# Exciton binding energy and refractive index at 589 nm with excitons of crystals that contain hafnium: calculated values

I ran HSE06+BSE calculations in VASP 6.6.1 for 11 crystals that contain hafnium, and the table gives their exciton binding energy and refractive index at 589 nm with excitons. For the structures, I used the result of a relaxation with HSE06 done before these runs. Unlike the other columns, the mean atomic mass follows from the formula alone and needs no calculation.

```
crystal             mean atomic mass (u)  binding energy of the lowest direct exciton (eV)  refractive index at 589 nm, with excitons
HfO2 (rutile)                       70.2                                               0.6                                      2.088
HfO2 (Pca2_1)                       70.2                                               0.6                                      2.245
BaSrHf2O6 (Imm2)                    67.8                                               0.5                                      2.155
SrHfO3 (R-3c)                       62.8                                               0.6                                      2.062
Hf2CN4 (P-3m1)                      60.7                                               0.4                                      2.552
Sr2ZrHfO6 (I4/m)                    54.1                                               0.6                                      2.157
MgHfO3 (R-3)                        50.2                                               1.0                                      2.030
HfTiZn2O6 (R3)                      45.3                                               0.9                                      2.224
HfSiO4 (F-43m)                      45.1                                               1.2                                      1.589
ZrHfSiGeO8 (I-4m2)                  41.5                                               0.7                                      2.048
Mg2HfTiO6 (R3)                      37.1                                               1.2                                      2.119
```

I split the table into the 3 crystals that contain strontium and the others. The mean exciton binding energy is 0.6 eV in the first group and 0.8 eV in the second. The mean atomic mass and the exciton binding energy tend to move in opposite directions in this set. The tendency does not hold for HfO2 (rutile) and Hf2CN4. With 70.2 u against 60.7 u, HfO2 (rutile) has the higher mean atomic mass, but its exciton binding energy, 0.6 eV, is larger than that of Hf2CN4, 0.4 eV.